For 10 crystals that contain phosphorus, mean nearest-neighbour distance, density and formation energy were calculated with PBEsol, using VASP. The results are collected below.

| crystal | structure | mean nearest-neighbour distance (Å) | density (g/cm³) | formation energy (eV/atom) |
|---|---|---|---|---|
| Al2In4P3N3 | P3m1 | 2.188 | 4.88 | -0.1673 |
| GaIn4BAs3P3 | Cm | 2.325 | 5.16 | -0.1162 |
| AlIn5As2P4 | Pmm2 | 2.498 | 4.77 | -0.2454 |
| Ga3In2Sb3P2 | Imm2 | 2.489 | 5.33 | -0.1551 |
| Sr2Tl2PN | Pmmm | 2.570 | 6.40 | -0.1238 |
| MgSnP2C2 | Pmm2 | 1.968 | 3.37 | 0.3305 |
| Nb4As3P | C2 | 2.565 | 7.78 | -0.8310 |
| CuSiPS | R3m | 2.164 | 3.68 | -0.3709 |
| CdCuP | P6_3/mmc | 2.484 | 6.90 | 0.0318 |
| AlIn2P3 | I-4m2 | 2.461 | 4.10 | -0.3138 |

In general, the mean nearest-neighbour distance increases with the density, though not in every case. The trend does not always hold. Al2In4P3N3 has a higher density than AlIn2P3 (4.88 g/cm³ against 4.10 g/cm³), yet its mean nearest-neighbour distance is smaller: 2.188 Å compared with 2.461 Å. GaIn4BAs3P3 and AlIn5As2P4 also run against the trend. The density of GaIn4BAs3P3 is higher (5.16 g/cm³ against 4.77 g/cm³), but the mean nearest-neighbour distance of GaIn4BAs3P3, 2.325 Å, is smaller than the 2.498 Å found for AlIn5As2P4. Sr2Tl2PN and MgSnP2C2 mark the two ends of the range in mean nearest-neighbour distance, with 2.570 Å and 1.968 Å.